**Crystals that contain oxygen: band gap, density and volume per atom**

This report covers 9 crystals that contain oxygen. Their band gap, density and volume per atom were obtained from r2SCAN calculations carried out with VASP. The mean atomic mass in the table is not a result of the calculations but follows directly from the formula.

| crystal | band gap (eV) | density (g/cm³) | mean atomic mass (u) | volume per atom (Å³) |
|---|---|---|---|---|
| Sr2NbBiO6 (P4/mmm) | 0.000 | 6.3 | 57 | 15.187 |
| CaHClO (P6_3mc) | 6.101 | 2.4 | 23 | 15.907 |
| LuAl2GaO6 (P4/mmm) | 0.000 | 6.8 | 39 | 9.641 |
| CoNiO2 (R-3m) | 0.000 | 6.6 | 37 | 9.460 |
| LiHf2AlO6 (P4/mmm) | 0.361 | 6.3 | 49 | 12.791 |
| Ba2ScNbO6 (P4/mmm) | 0.884 | 6.0 | 51 | 14.070 |
| ZrGeO3 (Amm2) | 2.794 | 5.0 | 42 | 14.176 |
| Na2CrO4 (Cmcm) | 2.888 | 2.8 | 23 | 13.548 |
| GeNi2O4 (spinel) | 2.157 | 6.1 | 36 | 9.942 |

Crystals with a larger band gap tend to have a lower density, though this is not a strict rule. An example that breaks the trend is GeNi2O4, which has a larger band gap than Ba2ScNbO6 (2.157 eV and 0.884 eV) but a density that is higher (6.1 g/cm³ and 6.0 g/cm³).